Crystals that contain silicon: density, effective electron mass and minimum direct gap

Here are calculated values for 11 crystals that contain silicon, covering density, effective electron mass and minimum direct gap, obtained with r2SCAN using VASP. Unlike the other columns, the mean atomic mass is simply worked out from the formula.

```
crystal           density (g/cm³)  mean atomic mass (u)  electron mass (mₑ)  minimum direct gap (eV)
Si5Ge3Sn2 (Cm)                4.2                    60                0.24                      0.6
Si2Ge2Sn (Cm)                 4.5                    64                0.26                      0.8
Si9Ge5 (C2)                   3.5                    44                0.27                      1.1
MgSiSb2O8 (Amm2)              4.7                    35                0.34                      1.8
Zr3Si3N8 (C2)                 4.7                    34                0.72                      2.0
Zr3SiO8 (Immm)                5.2                    36                1.32                      3.0
HfSi3Ge2N8 (Pm)               5.2                    37                0.41                      3.1
Si2GeSnO8 (Pm)                5.6                    31                0.36                      3.2
LuInSi2O7 (C2)                5.6                    42                0.46                      4.2
ZrSiGeO6 (P2)                 2.9                    32                0.69                      5.3
SiO2 (P2_1)                   2.2                    20                0.55                      6.3
```

The effective electron mass spans from 0.24 mₑ for Si5Ge3Sn2 up to 1.32 mₑ for Zr3SiO8. Crystals with a larger effective electron mass tend to have a larger minimum direct gap as well, though the trend is not strict. One pair that goes against the trend is Zr3Si3N8 and Si2GeSnO8. The effective electron mass is 0.72 mₑ for Zr3Si3N8 and 0.36 mₑ for Si2GeSnO8, while the minimum direct gap is 2.0 eV and 3.2 eV, so the minimum direct gap of Zr3Si3N8 is smaller despite its larger effective electron mass. Splitting the table, the 3 crystals that contain zirconium come to a mean effective electron mass of 0.91 mₑ, and the others to 0.36 mₑ.